# Calculated work function and density of states near the Fermi level for films that contain silver

Using SIESTA 5.4.2, the work function and density of states near the Fermi level of the 7 films that contain silver collected in this table were computed with LDA. For every crystal, the structure entering these calculations had first been relaxed with r2SCAN.

| crystal | crystal structure | film | work function (eV) | DOS within 0.2 eV of the Fermi level (states/eV per atom) |
|---|---|---|---|---|
| Y4InAgHg2(11-20) | R-3m | 7.8 Å | 3.2 | 1.1 |
| Sc5NiAg4(110) | P4/mmm | 9.3 Å | 3.2 | 1.0 |
| ScAg(110) | CsCl type | 7.2 Å | 3.2 | 1.2 |
| ZrAg5(110) | P4/mmm | 8.3 Å | 4.1 | 0.6 |
| Cu6Ag(001) | C2/m | 11.5 Å | 4.4 | 0.3 |
| Ag2PdSn(100) | Pmmn | 4.7 Å | 4.5 | 0.5 |
| InNiAg(11-20) | P3m1 | 8.9 Å | 4.6 | 0.5 |

In most cases, a higher density of states near the Fermi level goes together with a smaller work function. One deviation concerns InNiAg(11-20) and Cu6Ag(001), where the density of states near the Fermi level is higher for InNiAg(11-20) (0.5 states/eV per atom, compared with 0.3 states/eV per atom for Cu6Ag(001)) but the work function of InNiAg(11-20) (4.6 eV) is larger than that of Cu6Ag(001) (4.4 eV).